For 17 point defects in crystals that contain ruthenium, the change in volume per atom and distance to the site's neighbours were calculated with MACE-MPA-0 using MACE. The results are collected in the following table.

\begin{tabular}{lrrrr}
\hline
crystal & crystal structure & defect & change in volume (\%) & mean distance to neighbours (Å) \\
\hline
ThRu2 & I4\_1/amd & Co-doped, +1\% biaxial strain in the (001) plane, cell of 24 atoms & -0.81 & 2.631 \\
Al6Cu2Ru & P-3m1 & Fe-doped, cell of 36 atoms & -0.81 & 2.454 \\
Ru3Mo & P6\_3/mmc & 16.7\% V & -0.65 & 2.712 \\
PtRu2 & Immm & Ni-doped, cell of 27 atoms & -0.57 & 2.729 \\
V15Ru & Pm-3m & Fe-doped, cell of 32 atoms & -0.51 & 2.561 \\
TaRu3 & Cu3Au type & Mo-doped, cell of 32 atoms & -0.46 & 2.731 \\
Nb3Ru & P4/mmm & Mo-doped, cell of 32 atoms & -0.41 & 2.773 \\
TiNbAl2Ru4 & R-3m & Zn-doped, cell of 32 atoms & 0.13 & 2.680 \\
Ni3Pt2Ru & C2/m & 5.56\% Cu & 0.17 & 2.672 \\
LaAl2Ru2B & P4/mmm & Pt-doped, cell of 24 atoms & 0.21 & 2.160 \\
SrRuO3 & I4/mcm & 4.17\% N & 0.29 & 1.821 \\
Al4Co2AgRu & R-3m & Ni-doped, cell of 32 atoms & 0.33 & 2.766 \\
AlAgRhRu & F-43m & Mn-doped, cell of 32 atoms & 0.41 & 2.711 \\
RuWO5 & Amm2 & 20\% N, +0.75\% biaxial strain in the (100) plane & 0.44 & 1.915 \\
Sr2RuO4 & I4/mmm & N-doped, cell of 35 atoms & 0.78 & 1.848 \\
Ti2Al2RhRu3 & P4/mmm & Au-doped, cell of 32 atoms & 0.90 & 2.872 \\
Zr4Pt3RuSi4 & Pm & Sb-doped, cell of 24 atoms & 2.31 & 2.804 \\
\hline
\end{tabular}

The crystals Au-doped Ti2Al2RhRu3 and SrRuO3 with 4.17% N mark the two ends of the range in distance to the site's neighbours, with 2.872 Å and 1.821 Å, respectively. For the crystals considered here, the distance to the site's neighbours and the change in volume per atom vary largely independently of each other. Although the distance to the site's neighbours of Mo-doped Nb3Ru (2.773 Å) is close to that of Sb-doped Zr4Pt3RuSi4 (2.804 Å), the two differ clearly in change in volume per atom, with -0.41 % against 2.31 %.